**Table of elastic constant C13, elastic constant C33, Debye temperature and Poisson's ratio for crystals of three elements**

The values below were calculated, not measured. They cover elastic constant C13, elastic constant C33, Debye temperature and Poisson's ratio for 14 crystals of three elements and were obtained with HSE06 in the unnamed plane-wave code.

\begin{tabular}{lrrrrr}
\hline
crystal & structure & C13 (GPa) & C33 (GPa) & elastic Debye temperature (K) & Poisson's ratio \\
\hline
Al4GaCo5 & P4/mmm & 121.40 & 373.0 & 669 & 0.213 \\
VW2N3 & R32 & 254.21 & 859.2 & 653 & 0.260 \\
ZrCo2Si2 & I4/mmm & 123.46 & 369.4 & 630 & 0.229 \\
MgZrN2 & P3m1 & 74.78 & 361.4 & 570 & 0.318 \\
NbAl5Rh4 & P4/mmm & 140.94 & 290.3 & 521 & 0.269 \\
Ti3Co4Cu & R-3m & 128.29 & 340.6 & 428 & 0.356 \\
Ba4CaO5 & I4/m & 49.60 & 126.9 & 327 & 0.278 \\
InNi2Au & P4/mmm & 134.01 & 193.1 & 312 & 0.320 \\
ScAgS2 & P3m1 & 51.15 & 119.9 & 284 & 0.351 \\
MgCdS2 & P-4m2 & 51.72 & 71.9 & 277 & 0.350 \\
InAuPd2 & P4/mmm & 125.69 & 198.3 & 271 & 0.331 \\
SrPdGe3 & I4mm & 66.16 & 116.3 & 249 & 0.342 \\
BaMgSi3 & I-4m2 & 46.99 & 59.8 & 238 & 0.371 \\
MgCdSe2 & P-4m2 & 42.78 & 60.9 & 216 & 0.347 \\
\hline
\end{tabular}

Where the Debye temperature was higher, the Poisson's ratio was mostly lower. Against this tendency, Ti3Co4Cu had a higher Debye temperature than InAuPd2 (428 K and 271 K) but a higher Poisson's ratio (0.356 and 0.331).